This table contains calculated band gaps for 8 crystals of three elements. Method: optB86b-vdW. Program: VASP 6.6.1. The crystal structures were relaxed beforehand with PBE+D3(BJ). Unlike the other quantities, the mean atomic mass requires no calculation beyond the formula.

| crystal | band gap (eV) | mean atomic mass (u) |
|---|---|---|
| In2BiSb (P4mm) | 0.0 | 140 |
| WMoTe4 (Pmn2_1) | 0.0 | 132 |
| ReW3Se8 (P-6m2) | 0.0 | 114 |
| HfNbSe4 (P2/m) | 0.0 | 98 |
| W2SeS3 (P2_1/m) | 0.8 | 90 |
| SnSeS (P3m1) | 0.3 | 77 |
| Al8Se7S (P3m1) | 1.2 | 50 |
| Pd3P2S8 (P-3m1) | 1.4 | 49 |

The table shows a tendency for the band gap to be smaller in crystals whose mean atomic mass is higher. An exception is W2SeS3: its mean atomic mass is higher than that of SnSeS (90 u against 77 u), but its band gap is larger (0.8 eV against 0.3 eV). Mean band gap: 0.9 eV for the 4 crystals that contain sulfur, 0.0 eV for the rest.